**Table of calculated formation energy, transverse speed of sound, mean nearest-neighbour distance and density for crystals that contain tungsten**

The table below lists the formation energy, transverse speed of sound, mean nearest-neighbour distance and density of 6 crystals that contain tungsten, calculated with PET-MAD-S 1.6 in UPET.

| crystal | structure | formation energy (eV/atom) | transverse speed of sound (km/s) | mean nearest-neighbour distance (Å) | density (g/cm³) |
|---|---|---|---|---|---|
| Ti2WMoSi4Ge4 | C2 | -0.2833 | 3.95 | 2.563 | 7.491 |
| W3Mo2Si10 | Fmmm | -0.3736 | 4.55 | 2.583 | 8.520 |
| Ti2WMoC4 | C2/m | -0.5392 | 4.16 | 2.160 | 8.609 |
| Ti4TaW3C4 | Cm | -0.5707 | 3.06 | 2.100 | 10.584 |
| ScHfVW2Mo | Cm | -0.0737 | 2.49 | 2.798 | 11.511 |
| Ta3W5 | Im-3m | -0.0792 | 2.12 | 2.784 | 18.263 |

The highest transverse speed of sound in the table belongs to W3Mo2Si10 (4.55 km/s), the lowest to Ta3W5 (2.12 km/s). A higher transverse speed of sound mostly goes together with a lower density in this table. The tendency does not hold for W3Mo2Si10 and Ti2WMoSi4Ge4: with 4.55 km/s the transverse speed of sound of W3Mo2Si10 is higher than the 3.95 km/s of Ti2WMoSi4Ge4, while the density of W3Mo2Si10, 8.520 g/cm³, is higher than that of Ti2WMoSi4Ge4, 7.491 g/cm³.